Maximum atomic spin moments of crystals that contain tellurium

Listed here are 10 crystals that contain tellurium with their maximum atomic spin moments, calculated with rSCAN in VASP 6.6.1. We took the structures from earlier relaxations with PBEsol. The mean atomic mass needs no calculation. It follows from the formula.

\begin{tabular}{lrrr}
\hline
crystal & structure & max. spin moment of an atom (μB) & mean atomic mass (u) \\
\hline
Co3Ge2Te2 & R-3m & 1.44 & 82.5 \\
VPt2Te2Se4 & C2/m & 1.75 & 112.5 \\
FeTe & NiAs type & 2.16 & 91.7 \\
LiCrTe2 & P-3m1 & 3.27 & 78.5 \\
CrCuTe2 & P-3m1 & 3.39 & 92.7 \\
CrAgTe2 & P-3m1 & 3.43 & 103.8 \\
CrAuTe2 & P-3m1 & 3.50 & 126.0 \\
MnTe & Cmcm & 4.08 & 91.3 \\
MnTe & NiAs type & 4.12 & 91.3 \\
MgMnTe2 & P3m1 & 4.41 & 83.6 \\
\hline
\end{tabular}

Of all entries, MgMnTe2 has the largest maximum atomic spin moment (4.41 μB). Co3Ge2Te2 has the smallest (1.44 μB). The mean atomic mass shows no clear trend with the maximum atomic spin moment.